Crystals of space group P-43m: density, formation energy and band gap

For 7 crystals of space group P-43m we calculated the density, formation energy and band gap with PBE+D3(BJ) in VASP 6.6.1, and the table collects those values. You get the mean atomic mass straight from the formula, so it isn't a calculated result.

| crystal | density (g/cm³) | mean atomic mass (u) | formation energy (eV/atom) | band gap (eV) |
|---|---|---|---|---|
| In4Sb3As | 5.60 | 112 | -0.06 | 0.0 |
| Ga4Sb3As | 5.47 | 90 | -0.14 | 0.0 |
| Al4Sb3As | 4.14 | 69 | -0.14 | 0.8 |
| MgCd3O4 | 5.77 | 53 | -1.43 | 0.5 |
| Mg3CdO4 | 4.00 | 31 | -2.27 | 2.1 |
| InB3N4 | 5.26 | 25 | -0.26 | 3.4 |
| AlB3N4 | 3.44 | 14 | -1.06 | 3.6 |

Take the 3 crystals that contain antimony. Their mean band gap is 0.3 eV. For the remaining crystals it's 2.4 eV. A crystal with a higher mean atomic mass here usually has a smaller band gap, though it isn't a strict rule. If you compare Al4Sb3As with MgCd3O4, it goes against the trend. Al4Sb3As has the higher mean atomic mass (69 u against 53 u), and still its band gap (0.8 eV) is larger than that of MgCd3O4 (0.5 eV).